**Crystals that contain zinc and their elastic constant C13, transverse speed of sound and shear modulus**

For this table we took 13 crystals that contain zinc and ran LDA calculations in VASP to get their elastic constant C13, transverse speed of sound and shear modulus. The mean atomic mass column came from the formulas, not from the calculations.

```
crystal      structure  C13 (GPa)  transverse speed of sound (km/s)  shear modulus (GPa)  mean atomic mass (u)
ScZnAlO4           R3m      141.8                               4.0                 73.2                  28.8
MgZnO2            P3m1      111.3                               3.2                 44.7                  30.4
ScZnInO4           R3m      105.5                               3.2                 56.0                  41.3
MgHf2ZnO6           R3      104.3                               2.9                 67.7                  54.3
ZnSiN2            P3m1      101.1                               4.5                100.5                  30.4
CaZnO2            P3m1       94.3                               2.3                 22.4                  34.4
Mg3ZnO4           R-3m       94.1                               5.0                113.0                  25.3
ZnHg            P4/mmm       68.3                               0.8                  8.0                 133.0
Zn3Te2Se         I-4m2       48.4                               2.2                 26.9                  88.4
Zn3Cd2Se2S3        R3m       48.3                               2.2                 24.9                  67.5
ZnHg3Te4         P-4m2       42.3                               1.5                 16.8                 147.2
ZnSe          wurtzite       41.7                               2.3                 30.3                  72.2
Zn5TeSe4           R3m       40.3                               2.3                 29.4                  77.0
```

- We saw shear modulus follow transverse speed of sound in the main, so that a higher transverse speed of sound usually went with a higher shear modulus.
- An exception we marked was CaZnO2. Its transverse speed of sound of 2.3 km/s was higher than the 2.2 km/s of Zn3Te2Se, but its shear modulus of 22.4 GPa came out lower than the 26.9 GPa of Zn3Te2Se.
- Averaged over the 3 crystals that contain magnesium, the shear modulus came to 75.1 GPa, and over the rest to 38.8 GPa.
- Of all the crystals, Mg3ZnO4 had the highest shear modulus, 113.0 GPa, and ZnHg had the lowest shear modulus, 8.0 GPa.